### Computed values of elastic constant C33, maximum zone-centre phonon frequency without LO shift and elastic constant C44 for crystals that contain zinc

The table below contains 12 crystals that contain zinc, together with their elastic constant C33, maximum zone-centre phonon frequency without LO shift and elastic constant C44 as calculated in LAMMPS with Stillinger-Weber.

| crystal | C33 (GPa) | max. phonon at Γ, no LO shift (cm⁻¹) | C44 (GPa) |
|---|---|---|---|
| Zn2HgTe3 (P6_3mc) | 73 | 271.26 | 15 |
| Zn3Cd2Te4Se (R3m) | 81 | 274.79 | 19 |
| ZnCdSe2 (P-4m2) | 88 | 314.70 | 31 |
| ZnCd4Te3Se2 (R3m) | 89 | 288.81 | 22 |
| Zn2CdHgS4 (P-42m) | 102 | 445.49 | 26 |
| Zn4HgS5 (I-4m2) | 102 | 462.27 | 22 |
| ZnSe (wurtzite) | 103 | 337.81 | 25 |
| Zn6Te2Se3S (P3m1) | 117 | 418.09 | 28 |
| Zn6TeSe5 (R3) | 119 | 329.30 | 29 |
| Zn3Hg3SeS5 (P3m1) | 128 | 447.32 | 24 |
| Zn3CdS4 (P3m1) | 129 | 460.42 | 26 |
| Zn5CdSeS5 (P3m1) | 135 | 461.13 | 28 |

The elastic constant C33 ranges from 73 GPa for Zn2HgTe3 to 135 GPa for Zn5CdSeS5. On the whole, a higher elastic constant C33 goes together with a higher maximum zone-centre phonon frequency without LO shift in this table. The tendency does not hold for every pair. For Zn6TeSe5, the elastic constant C33 is higher than for Zn4HgS5 (119 GPa and 102 GPa), but the maximum zone-centre phonon frequency without LO shift is lower (329.30 cm⁻¹ and 462.27 cm⁻¹). The 6 crystals that contain sulfur have a mean elastic constant C33 of 119 GPa, while the others have a mean of 92 GPa.